Electron affinity, ionisation energy and minimum direct gap of films that contain copper

We calculated the electron affinity, ionisation energy and minimum direct gap of 10 films that contain copper. The method was PBEsol, and the runs were done in VASP.

```json
[
  {"crystal": "LiCuS2(100)", "crystal structure": "Pnnm", "film": "11.7 Å", "electron affinity (eV)": 5.243, "ionisation energy (eV)": 5.9, "minimum direct gap (eV)": 0.94},
  {"crystal": "AlIn2Cu3O6(100)", "crystal structure": "C2/m", "film": "5.1 Å", "electron affinity (eV)": 4.484, "ionisation energy (eV)": 5.5, "minimum direct gap (eV)": 1.13},
  {"crystal": "CuBr(110)", "crystal structure": "zinc blende", "film": "7.9 Å", "electron affinity (eV)": 4.195, "ionisation energy (eV)": 5.3, "minimum direct gap (eV)": 1.15},
  {"crystal": "CuCl(110)", "crystal structure": "zinc blende", "film": "9.4 Å", "electron affinity (eV)": 4.169, "ionisation energy (eV)": 5.3, "minimum direct gap (eV)": 1.11},
  {"crystal": "CuI(110)", "crystal structure": "zinc blende", "film": "10.5 Å", "electron affinity (eV)": 3.121, "ionisation energy (eV)": 4.7, "minimum direct gap (eV)": 1.56},
  {"crystal": "Li3CuHN(001)", "crystal structure": "–", "film": "10 Å, Cu at the surface", "electron affinity (eV)": 4.022, "ionisation energy (eV)": 4.6, "minimum direct gap (eV)": 0.59},
  {"crystal": "CaCuP(11-20)", "crystal structure": "P6_3/mmc", "film": "6.0 Å", "electron affinity (eV)": 3.648, "ionisation energy (eV)": 4.2, "minimum direct gap (eV)": 0.51},
  {"crystal": "Li4CuAuSb2(11-20)", "crystal structure": "R3m", "film": "11.3 Å", "electron affinity (eV)": 3.431, "ionisation energy (eV)": 3.6, "minimum direct gap (eV)": 0.25},
  {"crystal": "Li2Cu4S3(001)", "crystal structure": "–", "film": "8 Å, Li at the surface", "electron affinity (eV)": 2.612, "ionisation energy (eV)": 3.1, "minimum direct gap (eV)": 0.48},
  {"crystal": "CsCuO(100)", "crystal structure": "Cmcm", "film": "8.9 Å", "electron affinity (eV)": 1.669, "ionisation energy (eV)": 2.4, "minimum direct gap (eV)": 0.75}
]
```

Now compare the electron affinity with the ionisation energy. Crystals whose electron affinity is larger mostly have a higher ionisation energy too. This is a tendency, not a strict rule. Compare CaCuP(11-20) with CuI(110). The electron affinity is 3.648 eV for CaCuP(11-20) and 3.121 eV for CuI(110). The ionisation energy is 4.2 eV for CaCuP(11-20) and 4.7 eV for CuI(110). So here the trend breaks, since the ionisation energy of CaCuP(11-20) is lower.